For 10 crystals of space group Fd-3m, we compute the band gaps with PBE, using FLEUR, and collect the results in the table below. We first relax all structures with PBEsol and then carry out the calculations on them. We do not calculate the mean atomic mass. We take it from the formula of each crystal.

```
crystal   band gap (eV)  mean atomic mass (u)
Ta2C              0.000                124.64
SnTe2             0.000                124.64
Si3Sb4            0.000                 81.61
AlIn              0.000                 70.90
La2Hf2O7          4.282                 67.89
SnS2              1.161                 60.94
FeCo              0.000                 57.39
In2Ge2O7          1.393                 44.26
La2Ti2O7          2.910                 44.14
Sc2Sn2O7          2.923                 39.94
```

The mean atomic mass and the band gap mostly move in opposite directions: a higher mean atomic mass usually comes with a smaller band gap. Compared with In2Ge2O7, La2Hf2O7 goes against the trend. It has a higher mean atomic mass, 67.89 u instead of 44.26 u, and still its band gap of 4.282 eV is larger than the 1.393 eV of In2Ge2O7. If we split the table, the 4 crystals that contain oxygen reach a mean band gap of 2.877 eV, and the rest reach 0.194 eV.